# Calculated band gaps, crystals of space group Amm2

We calculate band gaps for 8 crystals of space group Amm2 with PBE+D3(BJ), running GPAW 26.7.0, and list the results below. The structures come from an earlier relaxation with PBEsol, a different method from the one used here. The mean atomic mass is not a calculated result. It follows directly from the formula.

```
crystal,band gap (eV),mean atomic mass (u)
Al4SiSnO10,3.8,25.92
Ga4SiSnO10,2.4,36.60
In4SiSnO10,1.4,47.88
GaIn3As2P2,0.2,78.25
Cu2SeSO8,0.0,30.51
Ga2In2Sb3P,0.0,95.67
In4Sb3P,0.0,106.94
Ca2SnSb,0.0,80.16
```

We follow one element down its group while the rest stays fixed: Al4SiSnO10 3.8 eV, Ga4SiSnO10 2.4 eV, In4SiSnO10 1.4 eV. The band gap drops at every step. The table shows the band gap mostly running against the mean atomic mass: higher mean atomic mass, smaller band gap. Not every pair follows the pattern. For GaIn3As2P2 and Cu2SeSO8, the mean atomic masses are 78.25 u and 30.51 u, so GaIn3As2P2 has the higher mean atomic mass, yet the band gaps are 0.2 eV and 0.0 eV, and the band gap of GaIn3As2P2 is the larger one. The 3 crystals that contain silicon have a mean band gap of 2.5 eV. The others average 0.0 eV.